### Crystals of three elements and their density of states near the Fermi level and Fermi velocity

This table collects calculated density of states near the Fermi level and Fermi velocity for 9 crystals of three elements, obtained with optB88-vdW as implemented in CP2K. With PBEsol, the crystal structures had been relaxed prior to the calculations reported here. The mean atomic mass is not a result of the calculations but follows directly from the formula.

<table>
<tr><th>crystal</th><th>mean atomic mass (u)</th><th>DOS within 0.2 eV of the Fermi level (states/eV per atom)</th><th>mean Fermi velocity (×10⁵ m/s)</th></tr>
<tr><td>TiMoC (R3m)</td><td>51.9</td><td>0.77</td><td>2.6</td></tr>
<tr><td>Nb2CN (P-6m2)</td><td>53.0</td><td>0.50</td><td>3.7</td></tr>
<tr><td>TaSiC2 (R3m)</td><td>58.3</td><td>0.39</td><td>3.6</td></tr>
<tr><td>WSiC2 (R3m)</td><td>59.0</td><td>0.39</td><td>3.4</td></tr>
<tr><td>ZrHfN2 (P4/mmm)</td><td>74.4</td><td>0.31</td><td>10.1</td></tr>
<tr><td>TaNbC2 (P4/mmm)</td><td>74.5</td><td>0.34</td><td>8.6</td></tr>
<tr><td>NiIrSi2 (Pmm2)</td><td>76.8</td><td>0.28</td><td>5.5</td></tr>
<tr><td>ZrHfGe2 (P4/mmm)</td><td>103.7</td><td>0.23</td><td>4.3</td></tr>
<tr><td>Hg2PH (R3m)</td><td>108.3</td><td>0.33</td><td>5.0</td></tr>
</table>

For density of states near the Fermi level, the extremes are TiMoC with 0.77 states/eV per atom and ZrHfGe2 with 0.23 states/eV per atom. Crystals with a higher mean atomic mass mostly have a lower density of states near the Fermi level. Compared with NiIrSi2, Hg2PH has the higher mean atomic mass (108.3 u against 76.8 u), but its density of states near the Fermi level, 0.33 states/eV per atom, is higher than the 0.28 states/eV per atom of NiIrSi2. Averaged over the 5 crystals that contain carbon, the density of states near the Fermi level is 0.48 states/eV per atom, compared with 0.29 states/eV per atom for the rest.